Point defects in crystals that contain copper: gap between filled and empty levels and distance to the site's neighbours

I ran r2SCAN0 calculations in the unnamed code for 6 point defects in crystals that contain copper, and the table collects the resulting gap between filled and empty levels and distance to the site's neighbours.

| crystal | crystal structure | defect | gap between filled and empty levels (eV) | mean distance to neighbours (Å) |
|---|---|---|---|---|
| CuBC4N4 | P-43m | P-doped, cell of 40 atoms | 4.97 | 1.5235 |
| Cu2HgGeS4 | Pmn2_1 | Si-doped, cell of 32 atoms | 2.29 | 2.1366 |
| CdCu2SiS4 | Pmn2_1 | Sb-doped, cell of 32 atoms | 1.60 | 2.4752 |
| ZnCu2SiTe4 | I-42m | Hg-doped, cell of 32 atoms | 1.80 | 2.7984 |
| CuPN2 | I-42d | Cl-doped, cell of 32 atoms | 2.81 | 2.1486 |
| Cu2ZnSnS4 | I-4 | Ru-doped, cell of 40 atoms | 1.84 | 2.3393 |

Of all the crystals in the table, Hg-doped ZnCu2SiTe4 has the largest distance to the site's neighbours, 2.7984 Å. The smallest distance to the site's neighbours, 1.5235 Å, belongs to P-doped CuBC4N4. The distance to the site's neighbours and the gap between filled and empty levels largely move against each other: the larger the one, the smaller the other, as a rule. The rule does not hold for Hg-doped ZnCu2SiTe4 compared with Sb-doped CdCu2SiS4. Its distance to the site's neighbours is larger (2.7984 Å versus 2.4752 Å), but its gap between filled and empty levels is larger (1.80 eV versus 1.60 eV).